Below are calculated band gaps for 13 crystals that contain barium. The calculations used PBEsol and ran in CP2K. The structures themselves were not relaxed here. That was done before, with HSE06. The mean atomic mass is not a calculated result. It follows directly from each formula.

```
crystal     structure  mean atomic mass (u)  band gap (eV)
Ba2Al3FeO8         P3                  38.5            1.9
BaNiF6           R-3m                  38.8            1.5
Ba2Al3GaO8         P3                  39.5            3.7
BaCaAlRuO6      F-43m                  40.1            0.0
BaNb6O16         Amm2                  41.3            1.7
Ba2Al3InO8         P3                  42.7            2.9
Ba2RuBO6        Fm-3m                  48.3            0.0
BaSrO2          P-3m1                  64.2            2.4
Ba2Cu2O3         C2/m                  64.2            1.7
Ba4MgO5          I4/m                  65.4            2.1
Ba4CdO5          I4/m                  74.2            1.9
BaHf2PbO6        Imm2                  79.8            3.6
Ba4PbO5          I4/m                  83.7            1.8
```

The band gap and the mean atomic mass show no clear link in this table.

Measured band gaps are usually larger than those from PBEsol.